Calculated values (PBE, VASP 6.6.1) of the formation energy, mean nearest-neighbour distance and density of states near the Fermi level for 19 crystals of space group R-3m that contain phosphorus follow. The mean atomic mass is not a calculated result. It follows from the formula.

| crystal | formation energy (eV/atom) | mean atomic mass (u) | mean nearest-neighbour distance (Å) | DOS within 0.2 eV of the Fermi level (states/eV per atom) |
|---|---|---|---|---|
| Fe2PI | 0.0307 | 67.39 | 2.47 | 1.477 |
| Ni2PI | −0.1012 | 68.81 | 2.44 | 0.760 |
| TaNbP2 | −0.5345 | 83.95 | 2.53 | 0.738 |
| TaNb4P5 | −0.5953 | 70.74 | 2.53 | 0.705 |
| V2PN | −0.8289 | 36.72 | 2.14 | 0.700 |
| GaInP2 | 0.0099 | 61.62 | 2.64 | 0.560 |
| ZnP3 | 0.0411 | 39.58 | 2.29 | 0.500 |
| HgPSe2 | 0.1041 | 97.38 | 2.74 | 0.499 |
| AlInP2 | −0.1480 | 50.94 | 2.61 | 0.493 |
| In2SbP | 0.0160 | 95.59 | 2.86 | 0.489 |
| Ga2SbP | −0.0092 | 73.05 | 2.66 | 0.444 |
| Al2Ni3P | −0.5005 | 43.50 | 2.36 | 0.395 |
| In2PCl | −0.3223 | 74.02 | 2.87 | 0.376 |
| Sn2PN | 0.3897 | 70.60 | 2.57 | 0.373 |
| Zr4HfP3C2 | −1.1417 | 66.03 | 2.47 | 0.347 |
| Sn4P3 | −0.0378 | 81.11 | 2.73 | 0.317 |
| Zr2PN | −1.4517 | 56.86 | 2.41 | 0.281 |
| SnP3 | −0.0333 | 52.91 | 2.35 | 0.235 |
| BaAu4P2 | −0.2775 | 141.02 | 2.67 | 0.228 |

The largest mean nearest-neighbour distance in the table belongs to In2PCl (2.87 Å), the smallest to V2PN (2.14 Å). Crystals with a larger mean nearest-neighbour distance mostly have a higher mean atomic mass as well. AlInP2 and Ni2PI do not fit. The mean nearest-neighbour distance is larger for AlInP2 (2.61 Å against 2.44 Å), while the mean atomic mass of AlInP2 is lower (50.94 u against 68.81 u). In2PCl and BaAu4P2 also break the trend. In2PCl has the larger mean nearest-neighbour distance, 2.87 Å against 2.67 Å, yet its mean atomic mass is lower than that of BaAu4P2, 74.02 u against 141.02 u. Ga2SbP (mean nearest-neighbour distance 2.66 Å) and BaAu4P2 (mean nearest-neighbour distance 2.67 Å) are close in mean nearest-neighbour distance but differ clearly in mean atomic mass, 73.05 u against 141.02 u.